## Worked example: the formation energies of crystals that contain strontium

The following table gives calculated values for the formation energies of 12 crystals that contain strontium. The calculations were carried out in SIESTA 5.4.2 with PBE. The mean atomic mass given in the table is not a result of the calculations. It follows directly from the chemical formula.

```
crystal              mean atomic mass (u)  formation energy (eV/atom)
Sr2HfRuO6 (I4/m)                       55                       -2.76
SrHfRu2Ge2 (Pmn2_1)                   102                       -0.37
SrTiAl2O6 (Imm2)                       29                       -3.03
SrCoNiAs2 (I-4m2)                      71                       -0.60
Sr2HfSnO6 (P4/m)                       57                       -2.84
SrPd (Cmcm)                            97                       -0.69
SrAl2SnO6 (P4/mmm)                     36                       -2.33
SrCaTi2O6 (Fm-3m)                      32                       -3.25
SrZrGa2Pb2 (Amm2)                     122                       -0.26
SrCaMoO4 (I4mm)                        41                       -2.60
SrLiLaHf3O9 (P3m1)                     61                       -3.28
Sr2CuI2Cl4 (I4/mmm)                    70                       -1.69
```

There is a general tendency for the formation energy to be higher where the mean atomic mass is higher. Not every crystal fits this picture. For SrLiLaHf3O9 the mean atomic mass is 61 u, which is higher than the 36 u of SrAl2SnO6, but for SrAl2SnO6 the formation energy is -2.33 eV/atom, and that of SrLiLaHf3O9, -3.28 eV/atom, is lower. It is useful to divide the table into two groups. For the 7 crystals that contain oxygen, the mean formation energy is -2.87 eV/atom. For the other crystals it is -0.72 eV/atom. Calculations of this kind do not tell us whether all of these crystals can actually be made. Some of them exist only on paper.